### Table of mean nearest-neighbour distance, minimum optical phonon frequency and maximum zone-centre phonon frequency without LO shift for crystals that contain platinum

The table holds mean nearest-neighbour distance, minimum optical phonon frequency and maximum zone-centre phonon frequency without LO shift for 11 crystals that contain platinum. The values come from HSE06 calculations run in the unnamed plane-wave code.

| crystal | mean nearest-neighbour distance (Å) | min. optical phonon at Γ (cm⁻¹) | max. phonon at Γ, no LO shift (cm⁻¹) |
|---|---|---|---|
| CoPtSi (half-Heusler) | 2.357 | 251.02 | 388 |
| PtRhSi (half-Heusler) | 2.424 | 221.68 | 356 |
| Fe2PtSi (F-43m) | 2.558 | 179.90 | 257 |
| Al2NiPt (Heusler) | 2.576 | 116.38 | 318 |
| Ti4PdPt3Ge4 (P-43m) | 2.559 | 110.77 | 298 |
| Zr4PdPt3Ge4 (P-43m) | 2.656 | 105.22 | 246 |
| Au2Pt (Immm) | 2.849 | 82.29 | 137 |
| TiAlPt2 (P4/mmm) | 2.667 | 79.78 | 364 |
| AgPt (P4/nmm) | 2.788 | 76.54 | 179 |
| Pd3PtSi8 (Pm-3m) | 2.490 | 57.47 | 384 |
| V2Zn5Pt (C222) | 2.704 | 11.53 | 241 |

Of all entries, Au2Pt has the largest mean nearest-neighbour distance, at 2.849 Å, and CoPtSi the smallest, at 2.357 Å. Where the maximum zone-centre phonon frequency without LO shift is higher, the mean nearest-neighbour distance is mostly smaller. An exception: TiAlPt2, with maximum zone-centre phonon frequency without LO shift 364 cm⁻¹, has a mean nearest-neighbour distance of 2.667 Å, while Fe2PtSi, with maximum zone-centre phonon frequency without LO shift 257 cm⁻¹, has 2.558 Å. So TiAlPt2 has the higher maximum zone-centre phonon frequency without LO shift, but its mean nearest-neighbour distance is larger.